## Calculated band gaps of crystals that contain gallium

The calculations used B3LYP as implemented in VASP 6.6.1. They were carried out for 11 crystals that contain gallium. The table gives the resulting band gaps. The geometries come from a prior relaxation with r2SCAN. The mean atomic mass depends only on the formula. It is not an output of the calculations.

```
crystal             mean atomic mass (u)  band gap (eV)
ScAl2GaO6 (R3)                        26           6.70
ScAl2Ga3N6 (P-4m2)                    33           4.11
GaSnBO4 (Pnma)                        38           4.49
LuAl2GaO6 (R3)                        39           6.22
Ga5InN6 (P3m1)                        46           2.40
AlGaIn2N4 (I-42m)                     48           2.32
Y3GaN4 (R-3m)                         49           2.12
AlGaAg2S4 (I-4)                       55           3.04
LiGa2CuSe4 (I-4)                      66           2.41
Ga7InSb8 (F-43m)                      99           0.75
Ga5In3Sb8 (I-4m2)                    104           0.34
```

The mean atomic mass and the band gap tend to move in opposite directions. This holds for most entries. Compare LuAl2GaO6 with ScAl2Ga3N6. LuAl2GaO6 has the higher mean atomic mass of the two, 39 u against 33 u. Its band gap is still larger, 6.22 eV against 4.11 eV. This pair is an exception. ScAl2GaO6 has the largest band gap of the table, 6.70 eV. Ga5In3Sb8 has the smallest, 0.34 eV.

Limitation: the calculations say nothing about whether the crystals can be made. Some exist only on paper.